### Formation energy, shear modulus and elastic constant C12 in a set of crystals of space group I-42m

This table collects PET-MAD-S 1.6 results for the formation energy, shear modulus and elastic constant C12 of 16 crystals of space group I-42m. I performed the calculations with UPET.

```
crystal,formation energy (eV/atom),shear modulus (GPa),C12 (GPa)
LiMg2GaS4,-1.442,20.90,39.06
KMg2GaS4,-1.391,16.59,41.97
Mg2ZnCdS4,-1.298,22.33,55.41
Na2SrPbS4,-1.213,10.97,11.13
ScZn2CuS4,-1.179,23.03,62.93
Be2AlCuS4,-1.104,47.40,64.60
Be2GaCuS4,-0.982,47.82,65.38
Be2InCuS4,-0.922,40.35,61.56
MgCd2HgSe4,-0.808,15.59,41.43
TaCu3S4,-0.670,20.10,74.27
TiTl2CdTe4,-0.584,11.20,15.77
TiAg4Se4,-0.487,11.14,35.46
TiCu2HgTe4,-0.323,12.65,45.88
Cu2AgSbS4,-0.289,22.00,61.22
Ga4GeSb2Se,-0.259,29.48,38.73
Cu2AgAsSe4,-0.171,17.78,56.66
```

- As a rule, though not without exceptions, the crystals with a higher shear modulus are also those whose elastic constant C12 is higher.
- Compare Ga4GeSb2Se and Cu2AgAsSe4. The shear modulus of Ga4GeSb2Se is higher (29.48 GPa against 17.78 GPa), but its elastic constant C12 is lower (38.73 GPa against 56.66 GPa), contrary to the tendency.
- Of all entries, TaCu3S4 has the highest elastic constant C12 (74.27 GPa) and Na2SrPbS4 the lowest (11.13 GPa).
- Down the group, the elastic constant C12 follows no single direction: Be2AlCuS4 64.60 GPa, Be2GaCuS4 65.38 GPa, Be2InCuS4 61.56 GPa.